Results for films with (100) faces that contain sulfur: minimum direct gap and electron affinity

For 10 films with (100) faces that contain sulfur, the minimum direct gap and electron affinity were computed at the PBEsol level in the unnamed code and are listed here.

```
crystal	crystal structure	film	minimum direct gap (eV)	electron affinity (eV)
Zn5TeSe2S2(100)	Imm2	4.0 Å	1.8	3.33
KAgSb2S4(100)	C2	17.1 Å	1.2	3.75
CuBiS2(100)	Pnma	15.4 Å	0.6	4.22
Cd2SeS(100)	P4/nmm	4.0 Å	0.8	4.33
Zn5Se2S3(100)	C2	13.0 Å	1.4	4.35
AgSbS(100)	Pnma	12.3 Å	0.6	4.44
Ag2S(100)	P4_32_12	8.9 Å	0.9	4.48
Al2In2S5O(100)	C2	9.1 Å	0.9	4.62
TiCdCu2S4(100)	I-42m	5.4 Å	1.5	4.69
Ag3AsS4(100)	Pmn2_1	11.6 Å	0.9	4.73
```

We found no clear connection between the minimum direct gap and the electron affinity of these crystals. The 3 crystals that contain selenium had a mean minimum direct gap of 1.3 eV, the others one of 0.9 eV.